For 14 films that contain chlorine I ran PBE calculations in VASP. The table gives the resulting ionisation energy, electron affinity and band gap. The geometries come from an earlier PBEsol relaxation.

| crystal | crystal structure | film | ionisation energy (eV) | electron affinity (eV) | band gap (eV) |
|---|---|---|---|---|---|
| Cs2BrCl(11-20) | R-3m | 5.0 Å | 5.51 | 1.3 | 4.2 |
| NaLiCl2(110) | P4/mmm | 10.7 Å | 6.74 | 1.4 | 5.4 |
| CaCl2(110) | fluorite | 11.7 Å | 6.17 | 1.7 | 4.5 |
| BaCl2(10-10) | P-62m | 6.9 Å | 7.52 | 2.2 | 5.3 |
| Cs2HfCl6(111) | Fm-3m | 17.8 Å | 6.80 | 2.5 | 4.3 |
| LiCuBrCl(11-20) | P3m1 | 3.9 Å | 5.08 | 2.6 | 2.5 |
| Li4PCl(11-20) | R-3m | 10.5 Å | 4.04 | 2.8 | 1.3 |
| Mg3H2Cl4(100) | – | 7 Å, Cl at the surface | 7.41 | 2.9 | 4.5 |
| Na2CdCl4(010) | Pbam | 17.7 Å | 7.18 | 3.3 | 3.9 |
| Hg2P3Cl(001) | C2/c | 3.7 Å | 5.28 | 3.3 | 2.0 |
| ZnCl2(100) | Pna2_1 | 12.8 Å | 7.09 | 3.8 | 3.3 |
| CuCl(110) | zinc blende | 13.1 Å | 5.22 | 4.1 | 1.2 |
| AgCl(10-10) | wurtzite | 7.3 Å | 6.14 | 4.6 | 1.5 |
| TlBiCl4(010) | Cmmm | 20.2 Å | 6.51 | 4.7 | 1.8 |

BaCl2(10-10) has the highest ionisation energy in the table, 7.52 eV. Li4PCl(11-20) has the lowest, 4.04 eV. A larger band gap tends to go with a higher ionisation energy, though not in every case. One exception: CaCl2(110) has a larger band gap than ZnCl2(100), 4.5 eV against 3.3 eV, but its ionisation energy is lower, 6.17 eV against 7.09 eV. Mean ionisation energy: 5.29 eV for the 3 crystals that contain lithium, 6.44 eV for the rest.